# Crystals of space group R-3m: Debye temperature, bulk modulus and Poisson's ratio

The table below lists the Debye temperature, bulk modulus and Poisson's ratio of 17 crystals of space group R-3m, all calculated with SevenNet-0 in SevenNet.

| crystal | elastic Debye temperature (K) | bulk modulus (GPa) | Poisson's ratio |
|---|---|---|---|
| CaTa4Sn3O14 | 443.77 | 145.25 | 0.2782 |
| NaBiTe2 | 151.82 | 26.67 | 0.2887 |
| CsMgBr3 | 141.25 | 16.05 | 0.3014 |
| Zn2Al3GaO8 | 637.61 | 181.87 | 0.3024 |
| ErVC2 | 460.58 | 193.63 | 0.3094 |
| Ti3Pb2S2 | 241.79 | 69.51 | 0.3204 |
| Zr3NbO8 | 565.14 | 217.59 | 0.3221 |
| Ba2IN | 172.14 | 36.40 | 0.3252 |
| GdScTe2 | 202.05 | 58.76 | 0.3271 |
| In4C3 | 349.86 | 133.75 | 0.3323 |
| Hf2AlN | 295.24 | 154.14 | 0.3508 |
| AlAuO2 | 369.59 | 177.64 | 0.3544 |
| MgGeO2 | 441.84 | 136.07 | 0.3611 |
| Cr3FeCo2O8 | 453.12 | 160.71 | 0.3733 |
| Cs2Sc2SO3 | 190.15 | 46.78 | 0.4048 |
| Rb2ZnSeSO6 | 177.70 | 43.91 | 0.4207 |
| CoNi4Si10 | 293.75 | 149.92 | 0.4355 |

The Poisson's ratio is highest for CoNi4Si10, at 0.4355, and lowest for CaTa4Sn3O14, at 0.2782. For these crystals, the Poisson's ratio does not rise or fall in any regular way with the Debye temperature. The 3 crystals that contain sulfur have a mean Poisson's ratio of 0.3820, the others one of 0.3330. Take ErVC2 and Cr3FeCo2O8: their Debye temperatures (460.58 K and 453.12 K) are close, while their Poisson's ratios (0.3094 and 0.3733) are clearly apart.